The table lists mean nearest-neighbour distance and surface energy for 16 films that contain iron. All values are calculated with PET-OMat-S in UPET.

| crystal | crystal structure | film | mean nearest-neighbour distance (Å) | surface energy (J/m²) |
|---|---|---|---|---|
| CrFeTe2(010) | Imm2 | 17.1 Å | 2.6607 | 0.668 |
| FeSb2(010) | Pnnm | 16.3 Å | 2.5663 | 0.882 |
| Fe2NiPt(110) | Pmmm | 8.6 Å | 2.5016 | 1.874 |
| Fe2Ni9Pt(0001) | P-3m1 | 12.4 Å | 2.4957 | 2.202 |
| MnFeNi2(110) | P4/mmm | 7.4 Å | 2.4848 | 2.146 |
| Fe5Ni4Pt(110) | P4/mmm | 7.2 Å | 2.4795 | 2.308 |
| MnFeNi(110) | I4mm | 3.5 Å | 2.4306 | 2.236 |
| AlFeCo2(110) | Heusler | 8.0 Å | 2.4175 | 2.301 |
| Mn2Fe2Co(100) | C2/m | 5.7 Å | 2.4040 | 2.778 |
| FeNiAs4(11-20) | R-3m | 8.2 Å | 2.4023 | 0.596 |
| Fe3Co(010) | Cmmm | 4.0 Å | 2.3996 | 2.426 |
| V2MnFe(110) | P4/mmm | 4.0 Å | 2.3695 | 2.670 |
| FePdSi2(001) | P2_1 | 14.0 Å | 2.3438 | 1.512 |
| FeP2(010) | Pnnm | 14.1 Å | 2.2244 | 1.670 |
| Fe2B(101) | I4/mcm | 8.0 Å | 2.0674 | 2.733 |
| AlFeF5(100) | Immm | 7.2 Å | 1.8232 | 0.612 |

- Of all entries, Mn2Fe2Co(100) has the highest surface energy and FeNiAs4(11-20) the lowest surface energy, with 2.778 J/m² and 0.596 J/m².
- Here, knowing surface energy says little about mean nearest-neighbour distance.
- Mean surface energy: 2.458 J/m² for the 4 crystals that contain manganese, 1.649 J/m² for the rest.